The table lists the density of states near the Fermi level, work function, mean nearest-neighbour distance and surface energy of 8 films with (100) faces, calculated with PBEsol in GPAW.

| crystal | crystal structure | film | DOS within 0.2 eV of the Fermi level (states/eV per atom) | work function (eV) | mean nearest-neighbour distance (Å) | surface energy (J/m²) |
|---|---|---|---|---|---|---|
| TaNbSe8(100) | P422 | 11.8 Å | 0.424 | 5.276 | 2.5828 | 0.17 |
| NaAlSi(100) | P4/nmm | 10.3 Å | 0.184 | 3.619 | 2.7082 | 0.71 |
| BaMg2Ge2(100) | I4/mmm | 4.6 Å | 0.315 | 2.841 | 2.7311 | 0.82 |
| ZnAl4Ni(100) | I422 | 15.1 Å | 0.385 | 4.327 | 2.4592 | 1.29 |
| TiGa3(100) | I4/mmm | 3.7 Å | 0.847 | 4.136 | 2.6017 | 1.64 |
| ZnCu2(100) | I4/mmm | 3.9 Å | 0.356 | 4.262 | 2.4871 | 1.69 |
| Ni2Cu5(100) | C2/m | 8.2 Å | 0.705 | 4.687 | 2.4442 | 2.06 |
| TiMoC(100) | I-4m2 | 8.5 Å | 0.788 | 4.091 | 2.0334 | 2.40 |

A higher surface energy tended to go with a smaller mean nearest-neighbour distance. This did not hold for BaMg2Ge2(100) and TaNbSe8(100). BaMg2Ge2(100) had a higher surface energy (0.82 J/m², against 0.17 J/m² for TaNbSe8(100)), and yet its mean nearest-neighbour distance was larger: 2.7311 Å against 2.5828 Å. Of all entries, the surface energy was highest for TiMoC(100) (2.40 J/m²) and lowest for TaNbSe8(100) (0.17 J/m²).